I calculated the mean nearest-neighbour distance and minimum direct gap of 14 sheets that contain sulfur with LDA, using GPAW, and collected the results in the table below.

```json
[
  {"crystal": "Pt4Te3SeS4", "mean nearest-neighbour distance (Å)": 2.4650, "minimum direct gap (eV)": 1.02},
  {"crystal": "WMo3Se4S4", "mean nearest-neighbour distance (Å)": 2.4175, "minimum direct gap (eV)": 1.69},
  {"crystal": "MoTeS", "mean nearest-neighbour distance (Å)": 2.4874, "minimum direct gap (eV)": 1.58},
  {"crystal": "Al4TeSeS2", "mean nearest-neighbour distance (Å)": 2.3615, "minimum direct gap (eV)": 1.30},
  {"crystal": "GeBi2Te2S2", "mean nearest-neighbour distance (Å)": 2.7965, "minimum direct gap (eV)": 0.41},
  {"crystal": "ScSbTe2S", "mean nearest-neighbour distance (Å)": 2.7567, "minimum direct gap (eV)": 1.16},
  {"crystal": "GaTlSeS", "mean nearest-neighbour distance (Å)": 2.4919, "minimum direct gap (eV)": 0.47},
  {"crystal": "CeZrS2O2", "mean nearest-neighbour distance (Å)": 2.3296, "minimum direct gap (eV)": 1.04},
  {"crystal": "ZrPtSe2S2", "mean nearest-neighbour distance (Å)": 2.4486, "minimum direct gap (eV)": 0.84},
  {"crystal": "BiSb3S6", "mean nearest-neighbour distance (Å)": 2.6398, "minimum direct gap (eV)": 1.00},
  {"crystal": "ZrSn2S6", "mean nearest-neighbour distance (Å)": 2.5336, "minimum direct gap (eV)": 1.29},
  {"crystal": "HfRe2MoSe4S4", "mean nearest-neighbour distance (Å)": 2.4177, "minimum direct gap (eV)": 0.86},
  {"crystal": "Bi3SbS6", "mean nearest-neighbour distance (Å)": 2.6921, "minimum direct gap (eV)": 1.14},
  {"crystal": "WTeS", "mean nearest-neighbour distance (Å)": 2.4941, "minimum direct gap (eV)": 1.73}
]
```

The minimum direct gap is largest for WTeS, at 1.73 eV, and smallest for GeBi2Te2S2, at 0.41 eV. Knowing the mean nearest-neighbour distance of a crystal in this table tells little about its minimum direct gap. WMo3Se4S4 and HfRe2MoSe4S4 show how far apart the minimum direct gap can be at nearly equal mean nearest-neighbour distance: 2.4175 Å and 2.4177 Å for the mean nearest-neighbour distance, 1.69 eV and 0.86 eV for the minimum direct gap.